For 11 point defects in crystals that contain silicon, we compute the distance to the site's neighbours, change in volume per atom and density of states near the Fermi level with PBEsol, using VASP 6.6.1, and collect the results in the table below.

```
crystal   crystal structure                      defect  mean distance to neighbours (Å)  change in volume (%)  DOS within 0.4 eV of the Fermi level (states/eV per atom)
W2SiGeO8               Cmmm                     12.5% N                             1.75                   0.4                                                      0.188
Co2NiSi6              P-3m1                      25% Fe                             2.30                   0.3                                                      0.308
TaSiC2                 P3m1                    12.5% As                             2.35                   6.2                                                      0.297
HfNi2Si2             I4/mmm  Au-doped, cell of 25 atoms                             2.40                   2.5                                                      0.485
Ni4Si3Ge               Pmm2                    16.7% As                             2.54                   2.3                                                      0.373
SiSn                   P3m1  As-doped, cell of 24 atoms                             2.55                  −1.5                                                      0.277
NbSiAs               P4/nmm  In-doped, cell of 24 atoms                             2.65                   2.5                                                      0.262
NiRuSi2              P4/mmm  Pd-doped, cell of 32 atoms                             2.70                   0.8                                                      0.411
ZrTiSi4                F222  Ta-doped, cell of 36 atoms                             2.70                  −1.2                                                      0.336
WMoSi3Ge               P4mm  In-doped, cell of 24 atoms                             2.73                   2.0                                                      0.198
Pd4SiGe3             P2_1/m                    12.5% Au                             2.78                   1.9                                                      0.304
```

In this table, the density of states near the Fermi level and the change in volume per atom show no clear relation. The change in volume per atom ranges from −1.5 % for As-doped SiSn up to 6.2 % for TaSiC2 with 12.5% As.